Crystals that contain phosphorus: density, longitudinal speed of sound and product of resistivity and mean free path

Using r2SCAN as implemented in the unnamed code, the density, longitudinal speed of sound and product of resistivity and mean free path were computed for 7 crystals that contain phosphorus. The table summarizes these values. The mean atomic mass is not a result of the calculations. It follows directly from the chemical formula.

```
crystal          density (g/cm³)  longitudinal speed of sound (km/s)  mean atomic mass (u)  resistivity × mean free path (×10⁻¹⁶ Ω m²)
Nb2AsP (P-6m2)              7.21                                6.76                    73                                      48.998
TaWMoP3 (P3m1)             10.31                                6.34                    92                                      12.949
MoP2 (C2/m)                 5.97                                7.70                    53                                      31.205
ScP (rock salt)             3.35                                7.65                    38                                      49.333
SnP (rock salt)             5.81                                4.83                    75                                       9.231
Al3PN2 (P3m1)               2.92                                9.01                    23                                      72.271
Al2AsP (R-3m)               3.88                                6.63                    40                                      16.415
```

The longitudinal speed of sound ranges from 4.83 km/s for SnP to 9.01 km/s for Al3PN2. The product of resistivity and mean free path and the longitudinal speed of sound tend to rise together: most crystals with a larger product of resistivity and mean free path also have a higher longitudinal speed of sound. The comparison of Nb2AsP with MoP2 runs against this pattern. Although Nb2AsP has a larger product of resistivity and mean free path (48.998 ×10⁻¹⁶ Ω m² versus 31.205 ×10⁻¹⁶ Ω m²), its longitudinal speed of sound of 6.76 km/s is lower than that of MoP2 (7.70 km/s).